Calculations with r2SCAN in GPAW supply the density of states near the Fermi level, surface energy and band gap of 14 films that contain aluminium, and these values make up the table below.

| crystal | crystal structure | film | DOS within 0.2 eV of the Fermi level (states/eV per atom) | surface energy (J/m²) | band gap (eV) |
|---|---|---|---|---|---|
| TiAlRu2(110) | P4/mmm | 8.5 Å | 0.59 | 2.6 | 0.0 |
| AlRu(110) | CsCl type | 16.8 Å | 0.83 | 2.4 | 0.0 |
| Al2RhIr(110) | P4/mmm | 4.2 Å | 0.59 | 2.2 | 0.0 |
| NbAl3(100) | I4/mmm | 9.6 Å | 0.41 | 2.2 | 0.0 |
| TiNbAl6(010) | C2/m | 9.5 Å | 0.54 | 2.1 | 0.0 |
| AlRh3(0001) | P6_3/mmc | 6.5 Å | 1.14 | 1.9 | 0.0 |
| TiAl(101) | P4/mmm | 4.6 Å | 1.42 | 1.9 | 0.0 |
| AlNiCu(110) | I4mm | 8.2 Å | 0.49 | 1.6 | 0.0 |
| AlPt(001) | P2_13 | 7.3 Å | 0.32 | 1.5 | 0.0 |
| Al2Pt(110) | antifluorite | 10.4 Å | 0.42 | 1.5 | 0.0 |
| AlB2(10-11) | P6/mmm | 14.2 Å | 0.08 | 1.5 | 0.0 |
| Al4CuPt(11-20) | R-3m | 8.2 Å | 0.39 | 1.5 | 0.0 |
| Al3CuAg(11-20) | P3m1 | 6.3 Å | 0.25 | 0.9 | 0.0 |
| AlInAs2(10-10) | P-3m1 | 13.3 Å | 0.40 | 0.6 | 0.0 |

The surface energy is highest for TiAlRu2(110), which reaches 2.6 J/m², and lowest for AlInAs2(10-10), which has 0.6 J/m². A general tendency may be observed here: the higher the surface energy, the higher, as a rule, the density of states near the Fermi level. The tendency does not hold in every case. Compare TiAlRu2(110) and TiAl(101): the former has the higher surface energy (2.6 J/m² against 1.9 J/m²), but its density of states near the Fermi level is lower (0.59 states/eV per atom against 1.42 states/eV per atom). A further exception should be recorded. Of AlB2(10-11) and AlInAs2(10-10), it is AlB2(10-11) that has the higher surface energy (1.5 J/m², compared with 0.6 J/m² for AlInAs2(10-10)). Nevertheless, its density of states near the Fermi level is lower, with 0.08 states/eV per atom for AlB2(10-11) and 0.40 states/eV per atom for AlInAs2(10-10). Averaged over the 3 crystals that contain titanium, the surface energy is 2.2 J/m². For the remaining crystals the mean is 1.6 J/m².